Values of band gaps in a set of crystals that contain nitrogen

For 18 crystals that contain nitrogen, the band gaps were calculated with PBEsol+D3 using SIESTA, and the results are collected below. The geometries come from a prior relaxation with PBEsol. The listed mean atomic mass derives from composition alone, not from the calculations.

| crystal | structure | mean atomic mass (u) | band gap (eV) |
|---|---|---|---|
| GaIn3N4 | R3m | 58.8 | 0.00 |
| GaInN2 | P3m1 | 53.1 | 0.32 |
| Al2GaP2N | Cm | 33.3 | 0.36 |
| Sn3N4 | Fd-3m | 58.9 | 0.45 |
| Al2GaInN4 | R3m | 36.8 | 1.15 |
| Al3Ga2InN6 | P3m1 | 34.9 | 1.17 |
| Ga5InN6 | R3 | 45.6 | 1.43 |
| GaN | zinc blende | 41.9 | 1.83 |
| ZnGeN2 | Pna2_1 | 41.5 | 1.97 |
| SiGe5N8 | R-3m | 35.9 | 2.07 |
| GaAlN2 | P-4m2 | 31.2 | 2.91 |
| Si3N4 | Fd-3m | 20.0 | 3.23 |
| Al2GaN3 | Cm | 27.6 | 3.38 |
| InB3N4 | P-43m | 25.4 | 3.38 |
| MgZnSi2N4 | P2_1 | 25.2 | 3.79 |
| Si3N4 | P6_3/m | 20.0 | 4.00 |
| MgSiN2 | Pna2_1 | 20.1 | 4.14 |
| Si3N4 | P31c | 20.0 | 4.48 |

The band gap is largest for Si3N4 (P31c), at 4.48 eV, and smallest for GaIn3N4, at 0.00 eV. In most cases, the larger the band gap, the lower the mean atomic mass.

Compared with Al2GaP2N, GaN has a larger band gap (1.83 eV versus 0.36 eV) and yet a higher mean atomic mass (41.9 u versus 33.3 u). The comparison of ZnGeN2 with Al3Ga2InN6 also runs against the tendency. ZnGeN2 has a larger band gap, 1.97 eV compared with 1.17 eV, while its mean atomic mass, 41.5 u, is higher than that of Al3Ga2InN6, 34.9 u. Averaged over the 6 crystals that contain silicon, the band gap is 3.62 eV, against 1.53 eV for the rest.